Minimum optical phonon frequency, formation energy and maximum zone-centre phonon frequency without LO shift for a set of crystals of space group Pmn2_1

The table lists the minimum optical phonon frequency, formation energy and maximum zone-centre phonon frequency without LO shift of 18 crystals of space group Pmn2_1, calculated with MACE-MPA-0 in MACE.

| crystal | min. optical phonon at Γ (cm⁻¹) | formation energy (eV/atom) | max. phonon at Γ, no LO shift (cm⁻¹) |
|---|---|---|---|
| CoAuGe2 | 41.5 | 0.02 | 228 |
| Ti2Ni2SiGe | 102.5 | -0.76 | 369 |
| FeSeS | 132.1 | -0.40 | 330 |
| CoAgGe2 | 46.5 | 0.07 | 254 |
| PtIrGe2 | 53.9 | -0.42 | 243 |
| Nb2MnCrP2 | 136.2 | -0.81 | 401 |
| AlPtIrAs | 58.1 | -0.54 | 301 |
| CdTe4S | -39.1 | -0.02 | 271 |
| YHO2 | 112.0 | -2.79 | 2959 |
| NiCu2Sn | 86.0 | -0.06 | 206 |
| TiPtSiGe | 61.9 | -0.56 | 298 |
| ScNbB2 | 165.4 | -0.65 | 601 |
| MgCdSn2O6 | -47.8 | -1.86 | 694 |
| CoPdGe2 | 79.8 | -0.29 | 242 |
| ZrHfAs4 | 75.5 | -0.78 | 218 |
| HfTiN | 63.1 | -1.28 | 498 |
| TiNbO4 | 45.7 | -2.89 | 585 |
| Mn2GeB | 86.0 | -0.07 | 539 |

The formation energy ranges from -2.89 eV/atom for TiNbO4 to 0.07 eV/atom for CoAgGe2. Crystals with a higher formation energy tend to have a lower maximum zone-centre phonon frequency without LO shift. One counterexample is Mn2GeB, whose formation energy of -0.07 eV/atom is higher than that of ZrHfAs4 (-0.78 eV/atom), although its maximum zone-centre phonon frequency without LO shift, 539 cm⁻¹, is higher than the 218 cm⁻¹ of ZrHfAs4. The 3 crystals that contain oxygen have a mean formation energy of -2.51 eV/atom, compared with -0.44 eV/atom for the others. In the table of phonon frequencies, negative values stand for imaginary frequencies, which indicate that the structure is not stable in this form. Whether every one of these crystals can actually be made is not something these calculations reveal. Some are known only on paper.